For 14 crystals that contain selenium we calculated the effective electron mass and band gap with r2SCAN, using the unnamed code, and the results are collected in the following table.

| crystal | electron mass (mₑ) | band gap (eV) |
|---|---|---|
| Ba2CdSe2F2 (P-4m2) | 0.33 | 2.390 |
| Mg6TeSe5 (P3m1) | 0.22 | 2.257 |
| Na3PSe2S2 (Fmm2) | 0.63 | 2.004 |
| NaLiIn2Se4 (C222_1) | 0.27 | 1.971 |
| Mg6TeSeS4 (P3m1) | 0.26 | 1.866 |
| MgCd5SeS5 (P31m) | 0.18 | 1.841 |
| Be3CdSeS3 (R3m) | 0.41 | 1.374 |
| AlGaAg2Se4 (I-4) | 0.13 | 1.300 |
| BeCd5Se3S3 (P3m1) | 0.15 | 1.103 |
| LiAlCo4Se8 (F-43m) | 0.34 | 0.731 |
| BeCd5Te4Se2 (P3m1) | 0.12 | 0.721 |
| Ga2CuPSeS (C222_1) | 0.14 | 0.711 |
| Cd2HgSeS2 (Imm2) | 0.08 | 0.673 |
| ZnHgSe2 (Pna2_1) | 0.05 | 0.512 |

As a rule of thumb for this table, the effective electron mass is larger in crystals whose band gap is larger. The tendency does not hold everywhere. Compare Mg6TeSe5 and Be3CdSeS3: the band gap is 2.257 eV for Mg6TeSe5 and 1.374 eV for Be3CdSeS3, while the effective electron mass is 0.22 mₑ for Mg6TeSe5 and 0.41 mₑ for Be3CdSeS3, so the effective electron mass of Mg6TeSe5 is smaller.